**Calculated mean nearest-neighbour distance, density and formation energy of crystals of space group Pmmn**

This table contains mean nearest-neighbour distance, density and formation energy of 10 crystals of space group Pmmn. The values come from PBEsol calculations run in VASP 6.6.1. The mean atomic mass follows directly from the composition and is not a calculation result.

```json
[
  {"crystal": "Ag2SiO3", "mean atomic mass (u)": 48.6, "mean nearest-neighbour distance (Å)": 1.8313, "density (g/cm³)": 6.4, "formation energy (eV/atom)": -1.34},
  {"crystal": "CaZnS2", "mean atomic mass (u)": 42.4, "mean nearest-neighbour distance (Å)": 2.5557, "density (g/cm³)": 3.7, "formation energy (eV/atom)": -1.32},
  {"crystal": "HfSnS4", "mean atomic mass (u)": 70.9, "mean nearest-neighbour distance (Å)": 2.4661, "density (g/cm³)": 5.0, "formation energy (eV/atom)": -0.89},
  {"crystal": "Zr3HfSi4", "mean atomic mass (u)": 70.6, "mean nearest-neighbour distance (Å)": 2.7116, "density (g/cm³)": 6.7, "formation energy (eV/atom)": -0.62},
  {"crystal": "HfTiGe2", "mean atomic mass (u)": 92.9, "mean nearest-neighbour distance (Å)": 2.6406, "density (g/cm³)": 9.1, "formation energy (eV/atom)": -0.54},
  {"crystal": "TaNi3", "mean atomic mass (u)": 89.3, "mean nearest-neighbour distance (Å)": 2.4985, "density (g/cm³)": 12.5, "formation energy (eV/atom)": -0.38},
  {"crystal": "NbNi3", "mean atomic mass (u)": 67.2, "mean nearest-neighbour distance (Å)": 2.4958, "density (g/cm³)": 9.4, "formation energy (eV/atom)": -0.33},
  {"crystal": "VNi3", "mean atomic mass (u)": 56.8, "mean nearest-neighbour distance (Å)": 2.4531, "density (g/cm³)": 8.8, "formation energy (eV/atom)": -0.27},
  {"crystal": "Hg2SeS", "mean atomic mass (u)": 128.1, "mean nearest-neighbour distance (Å)": 2.7398, "density (g/cm³)": 9.8, "formation energy (eV/atom)": -0.08},
  {"crystal": "AgAu3", "mean atomic mass (u)": 174.7, "mean nearest-neighbour distance (Å)": 2.8564, "density (g/cm³)": 17.2, "formation energy (eV/atom)": -0.03}
]
```

The mean nearest-neighbour distance ranges from 1.8313 Å for Ag2SiO3 to 2.8564 Å for AgAu3. A higher mean atomic mass mostly goes with a larger mean nearest-neighbour distance in this table.

The tendency does not hold for HfSnS4 compared with CaZnS2. With mean atomic mass values of 70.9 u and 42.4 u, their mean nearest-neighbour distances are 2.4661 Å and 2.5557 Å, so the mean nearest-neighbour distance of HfSnS4 is smaller. A second exception is TaNi3 against Zr3HfSi4: the mean atomic mass of TaNi3 is higher (89.3 u against 70.6 u), yet its mean nearest-neighbour distance is smaller (2.4985 Å against 2.7116 Å). Replacing one element by the next member of its group raises the mean nearest-neighbour distance at each step: VNi3 2.4531 Å, NbNi3 2.4958 Å, TaNi3 2.4985 Å.